### Crystals that contain copper compared by longitudinal speed of sound and Young's modulus

The longitudinal speed of sound and Young's modulus of 16 crystals that contain copper were calculated with the unnamed plane-wave code at the r2SCAN level and are collected in the table.

<table>
<tr><th>crystal</th><th>structure</th><th>longitudinal speed of sound (km/s)</th><th>Young's modulus (GPa)</th></tr>
<tr><td>Al3CoCu</td><td>P3m1</td><td>7.32</td><td>228.35</td></tr>
<tr><td>CuScO2</td><td>R-3m</td><td>6.86</td><td>133.40</td></tr>
<tr><td>GaNiCu</td><td>P3m1</td><td>4.89</td><td>122.89</td></tr>
<tr><td>Cu3Pd3Sn2</td><td>P-6m2</td><td>4.45</td><td>122.40</td></tr>
<tr><td>Al3CuP2S2</td><td>P-4m2</td><td>7.13</td><td>112.10</td></tr>
<tr><td>Cu3N</td><td>ReO3 type</td><td>5.43</td><td>111.51</td></tr>
<tr><td>InCuO2</td><td>P6_3/mmc</td><td>5.50</td><td>108.59</td></tr>
<tr><td>CuSnPF</td><td>P4/mmm</td><td>4.81</td><td>100.96</td></tr>
<tr><td>Cu2PtW</td><td>P4/mmm</td><td>4.17</td><td>100.57</td></tr>
<tr><td>TiCuAg</td><td>P3m1</td><td>4.37</td><td>72.24</td></tr>
<tr><td>InCuSeS</td><td>Pmm2</td><td>4.38</td><td>66.78</td></tr>
<tr><td>Ga2CuAgTe2Se2</td><td>C2</td><td>3.86</td><td>59.92</td></tr>
<tr><td>CuS</td><td>zinc blende</td><td>5.04</td><td>50.33</td></tr>
<tr><td>CuCl</td><td>zinc blende</td><td>4.02</td><td>26.26</td></tr>
<tr><td>CuTe</td><td>zinc blende</td><td>3.39</td><td>23.59</td></tr>
<tr><td>Rb2CuAuO2</td><td>C2/m</td><td>2.53</td><td>20.57</td></tr>
</table>

Al3CoCu has the highest Young's modulus in the table (228.35 GPa), and Rb2CuAuO2 the lowest Young's modulus (20.57 GPa). Crystals with a higher longitudinal speed of sound tend to have a higher Young's modulus as well. The tendency does not hold for CuS against Cu2PtW: the longitudinal speed of sound is higher for CuS (5.04 km/s against 4.17 km/s), whereas its Young's modulus is lower (50.33 GPa against 100.57 GPa).